**Films with (11-20) faces compared by surface energy and band gap**

Here 12 films with (11-20) faces appear with their surface energy and band gap, each computed with PBEsol using VASP 6.6.1.

```
crystal	crystal structure	film	surface energy (J/m²)	band gap (eV)
CaAlSi(11-20)	P-6m2	10.5 Å	1.132	0.0
Zr3Hf(11-20)	P-6m2	4.8 Å	1.857	0.0
Ga2CuAgO4(11-20)	P-6m2	7.5 Å	1.073	0.4
Ga3As2P(11-20)	P3m1	5.9 Å	0.777	0.2
ZnCdO2(11-20)	P3m1	8.4 Å	0.747	0.7
TaNb3C4(11-20)	R-3m	4.7 Å	3.559	0.0
V2CO(11-20)	R-3m	4.4 Å	2.717	0.0
NiAs(11-20)	NiAs type	7.2 Å	1.155	0.0
InBSbN(11-20)	P3m1	7.2 Å	0.387	0.2
Tl(11-20)	hcp	10.3 Å	0.424	0.0
Pb5TeSe2S2(11-20)	R-3m	8.6 Å	0.341	1.1
TaMoN2(11-20)	P3m1	4.6 Å	1.457	0.0
```

In most pairs of crystals, the one with the higher surface energy has the smaller band gap. Ga2CuAgO4(11-20) and Tl(11-20) go against this tendency: Ga2CuAgO4(11-20) has the higher surface energy (1.073 J/m² against 0.424 J/m²), yet its band gap is larger (0.4 eV against 0.0 eV). Pb5TeSe2S2(11-20) shows the lowest surface energy, 0.341 J/m², and TaNb3C4(11-20) the highest, 3.559 J/m².